The table below lists band gap, ionisation energy, electron affinity and surface energy for 9 films that contain arsenic, all calculated with PBEsol in Quantum ESPRESSO 7.5.

```
crystal            crystal structure    film  band gap (eV)  ionisation energy (eV)  electron affinity (eV)  surface energy (J/m²)
KSnAs(10-10)                  P6_3mc   7.1 Å            0.4                   3.212                   2.771                   0.55
In5SbAs4(100)                  I-4m2   6.6 Å            0.2                   4.704                   4.541                   0.55
Ga3SbAs2(100)                     C2  12.4 Å            0.6                   4.745                   4.116                   0.60
AlGa2As2N(100)                 I-4m2   3.7 Å            0.4                   4.833                   4.397                   0.55
GaIn2SbAs2(100)                 Imm2   8.6 Å            0.9                   4.861                   3.924                   0.53
Ga3InSbAs3(010)                   Cm   6.3 Å            0.2                   4.925                   4.760                   0.59
AlInSbAs(11-20)                  R3m   6.5 Å            0.2                   4.962                   4.763                   0.62
AlGaIn3As5(11-20)                R3m   8.4 Å            1.1                   5.037                   3.977                   0.56
AlGa4As4P(100)                  Imm2   6.0 Å            0.2                   5.158                   4.957                   0.80
```

AlGa4As4P(100) shows the highest surface energy in the table (0.80 J/m²), while GaIn2SbAs2(100) shows the lowest (0.53 J/m²). The electron affinity and the surface energy mostly rise together in this table. Compared with Ga3SbAs2(100), In5SbAs4(100) has a larger electron affinity, 4.541 eV against 4.116 eV. Even so, its surface energy of 0.55 J/m² is lower than that of Ga3SbAs2(100), 0.60 J/m². Likewise, AlGa2As2N(100) has a larger electron affinity than AlGaIn3As5(11-20) (4.397 eV compared with 3.977 eV), while its surface energy is lower, at 0.55 J/m² against 0.56 J/m².